## Films with (110) faces compared by electron affinity and ionisation energy

The table covers 6 films with (110) faces. For each one it lists the electron affinity and ionisation energy, as calculated in VASP with HSE06. The crystal structures were relaxed beforehand with a different method, PBE.

| crystal | crystal structure | film | electron affinity (eV) | ionisation energy (eV) |
|---|---|---|---|---|
| Si(110) | diamond | 9.7 Å, H-capped | 3.392 | 5.13 |
| InN(110) | zinc blende | 8.9 Å | 4.749 | 5.85 |
| Mg2As2O7(110) | C2/m | 10.3 Å | 3.998 | 8.97 |
| Li2S(110) | antifluorite | 6.1 Å | 1.906 | 6.05 |
| Ge(110) | diamond | 18.3 Å, H-capped | 3.739 | 4.67 |
| ZnSnSb2(110) | I-42d | 4.5 Å | 4.145 | 5.20 |

The largest electron affinity in the table belongs to InN(110), at 4.749 eV, and the smallest to Li2S(110), at 1.906 eV. For this set of crystals, electron affinity and ionisation energy appear to be unrelated.